Calculated mean nearest-neighbour distance and formation energy for crystals of space group Pm that contain tin

For 7 crystals of space group Pm that contain tin I calculated the mean nearest-neighbour distance and formation energy with PBEsol, using VASP 6.6.1. The results are in the table.

```
crystal	mean nearest-neighbour distance (Å)	formation energy (eV/atom)
Si5SnPbC5	1.978	0.209
NiAg2Sn	2.692	0.007
Ni2Cu3AgSn2	2.583	-0.049
CoNi2Cu3Sn2	2.566	-0.055
CuAg3Au2Sn2	2.833	-0.063
Pt3SnTe2Se3S3	2.481	-0.348
Ti2SnPb3O9	2.032	-2.101
```

The lowest formation energy belonged to Ti2SnPb3O9 (-2.101 eV/atom) and the highest formation energy to Si5SnPbC5 (0.209 eV/atom). Plotting the mean nearest-neighbour distance against the formation energy for these crystals gave no clear pattern.